# Films with (11-20) faces: mean nearest-neighbour distance, surface energy and work function

Calculated mean nearest-neighbour distance, surface energy and work function for 6 films with (11-20) faces follow. Method: vdW-DF-cx, program: SIESTA 5.4.2.

| crystal | crystal structure | film | mean nearest-neighbour distance (Å) | surface energy (J/m²) | work function (eV) |
|---|---|---|---|---|---|
| LiCrSeS(11-20) | R3m | 3.6 Å | 2.374 | 0.84 | 4.7 |
| CuAg(11-20) | R-3m | 8.3 Å | 2.601 | 1.60 | 4.2 |
| GaInTe2(11-20) | R-3m | 6.4 Å | 2.848 | 0.49 | 4.3 |
| Li(11-20) | R-3m | 4.6 Å | 3.026 | 0.58 | 2.3 |
| CuIr(11-20) | R-3m | 4.0 Å | 2.523 | 3.13 | 4.4 |
| InCuO2(11-20) | R3m | 5.2 Å | 1.966 | 1.04 | 4.6 |

- A larger mean nearest-neighbour distance generally goes with a smaller work function, though not in every case.
- Compare LiCrSeS(11-20) and InCuO2(11-20): mean nearest-neighbour distance is 2.374 Å and 1.966 Å, work function is 4.7 eV and 4.6 eV. So LiCrSeS(11-20) has the larger mean nearest-neighbour distance but the larger work function.
- Work function is largest for LiCrSeS(11-20), at 4.7 eV, and smallest for Li(11-20), at 2.3 eV.